### Minimum direct gaps of crystals that contain lanthanum

The minimum direct gaps tabulated here were calculated for 8 crystals that contain lanthanum. The calculations used LDA and were run in GPAW 26.7.0. Note on method: the structures were relaxed with r2SCAN ahead of, and independently of, the calculations reported here. Mean atomic masses are included for reference. They are fixed by the composition and do not come from the calculations.

\begin{tabular}{lrr}
\hline
crystal & mean atomic mass (u) & minimum direct gap (eV) \\
\hline
LaCuSe2 (R-3m) & 90.1 & 2.136 \\
KLaHf2O6 (P4/mmm) & 63.1 & 3.557 \\
CsLaTi2O6 (P4/mmm) & 46.4 & 1.658 \\
KLaZr2O6 (P4/mmm) & 45.6 & 3.179 \\
CsLaSi2O6 (P4/mmm) & 42.4 & 1.417 \\
KLaTi2O6 (P4/mmm) & 37.0 & 1.997 \\
NaLaTi2O6 (P4/mmm) & 35.4 & 2.119 \\
LiLaTi2O6 (P4/mmm) & 33.8 & 2.152 \\
\hline
\end{tabular}

The largest minimum direct gap in the table belongs to KLaHf2O6 (3.557 eV). The smallest minimum direct gap belongs to CsLaSi2O6 (1.417 eV). No clear relationship between the mean atomic mass and the minimum direct gap emerges from this table.